We now look at 15 crystals of space group P-4m2. Their mean nearest-neighbour distance, longitudinal speed of sound, shear modulus and Debye temperature, as given below, come from MACE-MPA-0 calculations carried out in MACE.

| crystal | mean nearest-neighbour distance (Å) | longitudinal speed of sound (km/s) | shear modulus (GPa) | elastic Debye temperature (K) |
|---|---|---|---|---|
| SiSnC2 | 1.997 | 7.04 | 84.5 | 556 |
| Cr3Fe3Ni2N2 | 2.024 | 6.98 | 107.7 | 578 |
| MoSiC2 | 1.922 | 6.79 | 68.9 | 530 |
| TiNb3Co8 | 2.508 | 5.95 | 67.9 | 401 |
| Ti2MnAl2FeCu2 | 2.571 | 5.80 | 60.7 | 444 |
| Li2MnCoP2 | 2.363 | 5.76 | 43.9 | 466 |
| GaInN2 | 2.036 | 5.57 | 58.4 | 418 |
| Co3Ni3PtW | 2.540 | 5.38 | 111.7 | 430 |
| TiTa3Co8 | 2.504 | 5.29 | 75.0 | 365 |
| Mn2Ni3Pd3 | 2.621 | 5.16 | 68.8 | 380 |
| Al3CuP2Te2 | 2.466 | 5.12 | 28.0 | 306 |
| ReW6Mo | 2.591 | 4.89 | 89.8 | 298 |
| AlGaIn2Sb4 | 2.739 | 3.76 | 20.6 | 208 |
| GaInSb2 | 2.742 | 3.68 | 21.0 | 205 |
| CdFeTe2 | 2.709 | 3.32 | 13.8 | 167 |

There is a general tendency for the longitudinal speed of sound to be lower in crystals whose mean nearest-neighbour distance is larger. Compare Ti2MnAl2FeCu2 with Al3CuP2Te2. Although the mean nearest-neighbour distance of Ti2MnAl2FeCu2 (2.571 Å) is larger than that of Al3CuP2Te2 (2.466 Å), the longitudinal speed of sound of Ti2MnAl2FeCu2 (5.80 km/s) is higher than that of Al3CuP2Te2 (5.12 km/s). For the mean nearest-neighbour distance, the two extremes are GaInSb2, at 2.742 Å, and MoSiC2, at 1.922 Å.

It is worth remembering that not all crystals considered here are known to be makeable. Calculations of this kind cannot settle that, and some exist only on paper.